Fermi velocity and lattice parameter a of crystals with the half-Heusler structure

For 11 crystals with the half-Heusler structure, the Fermi velocity and lattice parameter a were calculated with PBEsol using VASP 6.6.1, and the results are collected in the table below.

| crystal | mean Fermi velocity (×10⁵ m/s) | a (Å) |
|---|---|---|
| NiReAs | 1.87 | 5.603 |
| CdPtPb | 9.52 | 6.509 |
| AlInSi | 9.71 | 6.373 |
| TiMoSi | 2.28 | 5.908 |
| DyPtBi | 0.51 | 6.664 |
| PdSiAs | 6.86 | 5.931 |
| ZnCuN | 2.39 | 5.054 |
| YbNiSb | 3.12 | 6.261 |
| InCuPt | 9.57 | 5.920 |
| PtSiC | 5.57 | 5.426 |
| RuSiGe | 4.81 | 5.753 |

No clear trend links the lattice parameter a to the Fermi velocity in these results. TiMoSi and PdSiAs have nearly the same lattice parameter a (5.908 Å and 5.931 Å), but clearly different values of Fermi velocity: 2.28 ×10⁵ m/s and 6.86 ×10⁵ m/s. Of the crystals in the table, DyPtBi has the largest lattice parameter a (6.664 Å) and ZnCuN the smallest lattice parameter a (5.054 Å).